## Computed mean nearest-neighbour distance and formation energy of crystals that contain germanium

I calculated mean nearest-neighbour distance and formation energy for 8 crystals that contain germanium with r2SCAN+D3(BJ), using the unnamed plane-wave code. The results are collected in the table below.

```
crystal          mean nearest-neighbour distance (Å)  formation energy (eV/atom)
ZrGeO4 (Cmmm)                                 1.9310                     -2.6954
SiGeO4 (P6_3mc)                               1.6197                     -2.3028
MgGeO3 (Cmcm)                                 1.9238                     -2.2712
VGeS4 (I4_1md)                                2.2808                     -0.5634
MgGeN2 (P3m1)                                 1.8664                     -0.5580
TiTaSi3Ge (C2)                                2.5414                     -0.4863
Si5Ge2C5 (Cm)                                 1.8295                      0.5503
ZnGeN2 (P-6m2)                                1.8605                      0.6492
```

I see no clear relation between the formation energy and the mean nearest-neighbour distance in this table. The largest mean nearest-neighbour distance in the table belongs to TiTaSi3Ge (2.5414 Å), the smallest to SiGeO4 (1.6197 Å).